Below are 14 crystals that contain indium. We calculated their shear modulus and Debye temperature with PET-OMat-S, using UPET 0.3.1.

| crystal | structure | shear modulus (GPa) | elastic Debye temperature (K) |
|---|---|---|---|
| AlGaIn8As8P2 | Pm | 28.5 | 261.0 |
| In4BiSb2P | Pmm2 | 19.0 | 186.8 |
| In4SbAsP2 | Cm | 25.1 | 239.2 |
| Ga3In4Sb4As3 | Cm | 24.7 | 227.3 |
| Cr6InSi | Pm-3 | 90.0 | 495.4 |
| AlGaIn2Sb4 | R3m | 21.2 | 211.2 |
| ScAl2Ga2InN6 | Cm | 77.7 | 573.1 |
| ZnIn2S4 | spinel | 29.6 | 302.6 |
| In7As2P3N2 | Imm2 | 31.4 | 279.8 |
| GaIn2AuSb4 | R3m | 11.6 | 143.4 |
| Al3GaIn4N8 | Cm | 77.6 | 519.4 |
| Ga3InAs4 | P-43m | 32.1 | 282.5 |
| AlInB4N6 | P3m1 | 176.3 | 1015.5 |
| In2Ag3Bi2 | C2/m | 9.2 | 115.2 |

As a rule, a higher shear modulus comes with a higher Debye temperature. There may be exceptions. The trend is not strict. For Cr6InSi the shear modulus is 90.0 GPa, for ScAl2Ga2InN6 it is 77.7 GPa. So Cr6InSi has the higher shear modulus. But the Debye temperature of Cr6InSi (495.4 K) is lower than that of ScAl2Ga2InN6 (573.1 K). Of the crystals listed, 4 contain nitrogen. Their shear modulus averages 90.8 GPa, against 29.1 GPa for the others. AlInB4N6 has the highest shear modulus in the table, with 176.3 GPa. In2Ag3Bi2 has the lowest shear modulus, with 9.2 GPa.